15 crystals of two elements were calculated with PBE in VASP 6.6.1. The table gives their formation energy and volume per atom. Mean atomic mass comes from the formula, not from the calculations. PBE usually gives volumes slightly larger than measured, and so densities slightly too low.

| crystal | structure | mean atomic mass (u) | formation energy (eV/atom) | volume per atom (Å³) |
|---|---|---|---|---|
| Ag3Ir | Pmm2 | 129 | 0.317 | 16.780 |
| Sn2C | P-3m1 | 83 | 0.927 | 23.203 |
| SrH2 | fluorite | 30 | −0.517 | 16.859 |
| SnP | P-3m1 | 75 | −0.007 | 26.121 |
| Co3N4 | Fd-3m | 33 | 0.389 | 8.797 |
| YAu2 | I4/mmm | 161 | −0.880 | 21.231 |
| NiCu3 | Pmmm | 62 | 0.012 | 11.649 |
| W4Mo | Fmmm | 166 | 0.003 | 16.096 |
| CaAl2 | I4/mmm | 31 | −0.134 | 22.471 |
| NaCd3 | Fm-3m | 90 | −0.081 | 23.345 |
| AlSb | Immm | 74 | 0.060 | 23.275 |
| AlIn3 | P4/mmm | 93 | 0.092 | 24.867 |
| ZrHf | Cmmm | 135 | 0.103 | 22.601 |
| Fe4Ni3 | C2/m | 57 | 0.017 | 11.418 |
| WMo | R-3m | 140 | 0.389 | 16.430 |

Knowing the volume per atom of an entry says little about its formation energy in this table. A pair close in volume per atom is Ag3Ir and SrH2 (16.780 Å³, 16.859 Å³). Their formation energies are 0.317 eV/atom and −0.517 eV/atom.